Listed below are 7 point defects in crystals that contain ruthenium together with their change in volume per atom, distance to the site's neighbours and density of states near the Fermi level. Each value comes from a calculation with r2SCAN in VASP.

| crystal | crystal structure | defect | change in volume (%) | mean distance to neighbours (Å) | DOS within 0.4 eV of the Fermi level (states/eV per atom) |
|---|---|---|---|---|---|
| RuTe2 | Pa-3 | 12.5% In | 4.157 | 2.894 | 0.291 |
| Ti4AlRu5 | P4/mmm | 25% Hf | 3.356 | 2.898 | 0.262 |
| TiRu | CsCl type | Zr-doped, cell of 32 atoms | 1.287 | 2.714 | 0.249 |
| NbAl2Ru | I-4m2 | 20% Zr | 1.268 | 2.825 | 0.435 |
| YRu3B2 | P6/mmm | 25% C | -1.157 | 2.150 | 0.576 |
| RuB2 | Pmmn | Au-doped, cell of 24 atoms | 2.410 | 2.286 | 0.330 |
| SrRuO3 | I4/mcm | 16.7% N | -0.422 | 1.789 | 0.290 |

- The largest distance to the site's neighbours in the table belongs to Ti4AlRu5 with 25% Hf (2.898 Å), and the smallest belongs to SrRuO3 with 16.7% N (1.789 Å).
- The distance to the site's neighbours and the change in volume per atom mostly move in the same direction. A crystal with a larger distance to the site's neighbours usually also has a larger change in volume per atom.
- Compare NbAl2Ru with 20% Zr and Au-doped RuB2: the distance to the site's neighbours is larger for NbAl2Ru with 20% Zr (2.825 Å as opposed to 2.286 Å), yet the change in volume per atom of NbAl2Ru with 20% Zr is smaller, at 1.268 % against 2.410 %.